### Table of density of states near the Fermi level and distance to the site's neighbours for selenium-doped crystals

The table lists density of states near the Fermi level and distance to the site's neighbours for 11 selenium-doped crystals. All values are calculated with PBE in the unnamed plane-wave code.

```
crystal     crystal structure                             defect  DOS within 0.4 eV of the Fermi level (states/eV per atom)  mean distance to neighbours (Å)
Sn4As3P                 Pm-3m         Se-doped, cell of 32 atoms                                                      0.374                           3.0042
VRuN                    I-4m2         Se-doped, cell of 30 atoms                                                      0.798                           2.3959
CrSb2                    Pnnm         Se-doped, cell of 24 atoms                                                      0.440                           2.6102
La6In2CO               P4/mmm         Se-doped, cell of 40 atoms                                                      0.681                           2.8578
Fe2TeO6              P4_2/mnm         Se-doped, cell of 36 atoms                                                      0.479                           1.9458
Hf2Te3S3                    –  Se-doped, sheet, cell of 32 atoms                                                      0.209                           2.7095
Hf3TiC2N2                P4mm         Se-doped, cell of 32 atoms                                                      0.212                           2.5221
CuAsS                    Pnma         Se-doped, cell of 24 atoms                                                      0.113                           2.4287
AlIn4Sb3N2                R3m         Se-doped, cell of 30 atoms                                                      0.222                           2.7398
Al5GaAs2P4                 Cm         Se-doped, cell of 36 atoms                                                      0.195                           2.7151
MnNiP                   P-62m         Se-doped, cell of 27 atoms                                                      0.692                           2.5052
```

Density of states near the Fermi level shows no clear dependence on distance to the site's neighbours among these crystals.